### Volume per atom and density for a set of crystals of space group Im-3

Using VASP 6.6.1 at the PBEsol level, we obtained the volume per atom and density of 10 crystals of space group Im-3, as listed below. Only the mean atomic mass is derived from the formula, not from the calculations.

```
crystal,mean atomic mass (u),volume per atom (Å³),density (g/cm³)
RhSb3,117.0,24.70,7.87
LaRu4As12,84.8,18.06,7.80
IrAs3,104.2,19.15,9.04
CaRu4Sb12,112.1,23.46,7.93
Cu12W,72.8,12.35,9.79
IrSb3,139.4,24.96,9.27
CoSb3,106.1,22.66,7.77
NbAl12,32.1,16.97,3.14
Hf4Cd3SnO12,68.1,12.66,8.93
PdSb3,117.9,26.15,7.49
```

- There is a clear tendency for the mean atomic mass to be higher in crystals whose volume per atom is larger.
- Exceptions do occur. NbAl12 has a larger volume per atom than Cu12W (16.97 Å³ against 12.35 Å³), yet its mean atomic mass is lower (32.1 u against 72.8 u).
- PdSb3 shows the largest volume per atom in the set, 26.15 Å³, and Cu12W the smallest, 12.35 Å³.